## Mean nearest-neighbour distance and band gap for a set of crystals of space group Imma that contain germanium

This table holds the mean nearest-neighbour distance and band gap of 11 crystals of space group Imma that contain germanium. All values were computed in GPAW at the PBEsol level.

| crystal | mean nearest-neighbour distance (Å) | band gap (eV) |
|---|---|---|
| Ge2SiN4 | 1.90 | 2.29 |
| Si2Ge | 2.37 | 0.37 |
| SiGeSn | 2.49 | 0.00 |
| Si2GeN4 | 1.83 | 1.85 |
| SiGe4 | 2.43 | 0.24 |
| ZnCdGeO4 | 1.97 | 0.72 |
| SiGe2 | 2.41 | 0.34 |
| BaGe5 | 2.72 | 0.00 |
| Cu4SiGe | 2.41 | 0.00 |
| MoGeS4 | 2.39 | 0.00 |
| SiGeC | 2.03 | 0.00 |

The band gap and the mean nearest-neighbour distance tend to run against each other. A larger band gap usually comes with a smaller mean nearest-neighbour distance. This does not hold for SiGe2 against SiGeC. With 0.34 eV its band gap is larger than the 0.00 eV of SiGeC, but its mean nearest-neighbour distance is larger: 2.41 Å compared with 2.03 Å. The tendency also breaks for SiGe4 and MoGeS4. The band gap is larger for SiGe4 (0.24 eV) than for MoGeS4 (0.00 eV), yet the mean nearest-neighbour distance is larger for SiGe4 (2.43 Å) than for MoGeS4 (2.39 Å).